Below are the calculated density of states near the Fermi level and maximum atomic spin moment of 13 point defects in crystals that contain cobalt. The calculations used r2SCAN as implemented in VASP. Structural relaxation was carried out in advance with PBE, and the values were calculated for those structures.

| crystal | crystal structure | defect | DOS within 0.4 eV of the Fermi level (states/eV per atom) | max. spin moment of an atom (μB) |
|---|---|---|---|---|
| Co5Pd | P-6m2 | 20% Fe | 0.797 | 2.917 |
| Fe2Co21B6 | Fm-3m | B vacancy, cell of 28 atoms | 0.918 | 3.119 |
| ZnFe2Co | P4/mmm | 25% Cr | 0.706 | 2.910 |
| CoSi2 | fluorite | Co-on-Si antisite, cell of 24 atoms | 0.368 | 1.677 |
| NbCo3 | P4/mmm | 16.7% Pt, −2% biaxial strain in the (001) plane | 0.481 | 0.957 |
| Co | fcc | Cu-doped, cell of 27 atoms | 0.730 | 1.904 |
| AlCo2Ni | I4/mmm | 20% Cd | 0.773 | 1.748 |
| Co2Ir | Immm | Ir vacancy, +4.5% biaxial strain in the (010) plane, cell of 23 atoms | 1.087 | 2.109 |
| TaCoSb | half-Heusler | Co-on-Ta antisite, cell of 24 atoms | 0.681 | 1.719 |
| CoWP | Pnma | 25% V | 0.566 | 1.249 |
| CaCo2As2 | I4/mmm | Co vacancy, cell of 24 atoms | 0.544 | 0.889 |
| Co3Ni2Pt2 | I4/mmm | 25% Ag | 0.978 | 2.071 |
| Co3Rh2Ru | P3m1 | 16.7% Ni | 1.084 | 2.016 |

On the whole, density of states near the Fermi level and maximum atomic spin moment rise together in this table: where the density of states near the Fermi level is higher, the maximum atomic spin moment is mostly larger too. The comparison of the Ir vacancy in Co2Ir with the B vacancy in Fe2Co21B6 runs against the tendency: the density of states near the Fermi level of the Ir vacancy in Co2Ir is higher (1.087 states/eV per atom against 0.918 states/eV per atom), whereas its maximum atomic spin moment is smaller (2.109 μB against 3.119 μB). Likewise, Co3Rh2Ru with 16.7% Ni has the higher density of states near the Fermi level when set against Co5Pd with 20% Fe, at 1.084 states/eV per atom versus 0.797 states/eV per atom, while its maximum atomic spin moment, at 2.016 μB, is smaller than the 2.917 μB of Co5Pd with 20% Fe.